# Point defects in crystals that contain oxygen: calculated distance to the site's neighbours, maximum gap near the Fermi level and change in volume per atom

This table gives the distance to the site's neighbours, maximum gap near the Fermi level and change in volume per atom for 12 point defects in crystals that contain oxygen. The values come from calculations with r2SCAN, done in VASP.

| crystal | crystal structure | defect | mean distance to neighbours (Å) | max. gap near the Fermi level (eV) | change in volume (%) |
|---|---|---|---|---|---|
| Li2GeO3 | Cmc2_1 | Si-doped, cell of 36 atoms | 1.65 | 4.542 | -1.26 |
| Zr3TiO8 | I-42m | Hf-doped, cell of 24 atoms | 2.03 | 3.819 | -0.46 |
| MgZnO2 | P-6m2 | 12.5% N | 2.06 | 0.741 | 0.52 |
| LuYTa2O8 | P2 | Hf-doped, cell of 24 atoms | 2.10 | 4.345 | 0.02 |
| SrHfO3 | cubic perovskite | Bi-doped, cell of 40 atoms | 2.14 | 1.311 | 2.11 |
| Sc3InO6 | Cm | 16.7% Zn | 2.19 | 3.787 | -0.28 |
| Ga4GeO8 | C2/m | 12.5% Pb | 2.26 | 1.633 | 6.29 |
| GaAgO2 | R-3m | Pb-doped, cell of 28 atoms | 2.32 | 1.520 | 2.33 |
| LaCuTeO | P4/nmm | As-doped, cell of 32 atoms | 2.42 | 1.407 | -1.33 |
| BaSnO3 | I4/mcm | Cl-doped, cell of 30 atoms | 2.44 | 0.977 | 6.03 |
| TiO2 | P6_222 | 16.7% Br | 2.54 | 3.428 | 13.28 |
| Ba5Ta4O15 | P-3m1 | Br-doped, cell of 24 atoms | 2.56 | 3.156 | 7.35 |

Of all crystals in the table, TiO2 with 16.7% Br has the largest change in volume per atom, at 13.28 %. The smallest change in volume per atom belongs to As-doped LaCuTeO, at -1.33 %. The table shows a link between the two properties. A larger change in volume per atom mostly comes with a larger distance to the site's neighbours. The tendency fails for MgZnO2 with 12.5% N and As-doped LaCuTeO. Of the two, MgZnO2 with 12.5% N has the larger change in volume per atom, with 0.52 % against -1.33 %. But the distance to the site's neighbours of MgZnO2 with 12.5% N is smaller: 2.06 Å against 2.42 Å.